## Computed density, formation energy and mean nearest-neighbour distance of crystals that contain niobium

The density, formation energy and mean nearest-neighbour distance of 6 crystals that contain niobium were calculated with PBEsol in VASP 6.6.1 and are gathered in the table that follows.

| crystal | structure | density (g/cm³) | formation energy (eV/atom) | mean nearest-neighbour distance (Å) |
|---|---|---|---|---|
| NbCu3 | Cu3Au type | 8.78 | 0.3625 | 2.667 |
| Hf4TiNbN6 | P3m1 | 11.95 | −1.8459 | 2.205 |
| SrNbO3 | R-3c | 5.88 | −2.9769 | 2.142 |
| NbVN | P3m1 | 7.34 | −0.9759 | 2.045 |
| TiNbCr2C2 | P4mm | 6.77 | −0.5216 | 1.996 |
| NbV3O8 | Cmmm | 5.08 | −2.5519 | 1.932 |

No crystal here exceeds Hf4TiNbN6 in density, and none falls below NbV3O8, whose value of 5.08 g/cm³ compares with 11.95 g/cm³ for Hf4TiNbN6. As a rule, though with exceptions, a crystal whose density is higher also has a larger mean nearest-neighbour distance. Among the crystals that break the pattern are Hf4TiNbN6 and NbCu3, where a higher density for Hf4TiNbN6 (11.95 g/cm³ against 8.78 g/cm³) goes with a smaller mean nearest-neighbour distance (2.205 Å against 2.667 Å).